Using SIESTA, the band gaps of 6 crystals of space group P3m1 that contain oxygen were calculated with BLYP. The results are tabulated below. Structural relaxation had been carried out separately, with PBEsol, prior to these calculations. The mean atomic mass is derived from the chemical formula rather than from the calculations.

```
crystal	mean atomic mass (u)	band gap (eV)
LuYO3	62	4.31
MgZn3O4	36	1.50
Zn3CdO4	47	0.35
YTlAgAuO4	83	0.00
ZrHfVO6	46	0.00
Zn3CuO4	40	0.00
```

The band gap and the mean atomic mass do not appear to be related in any clear way here.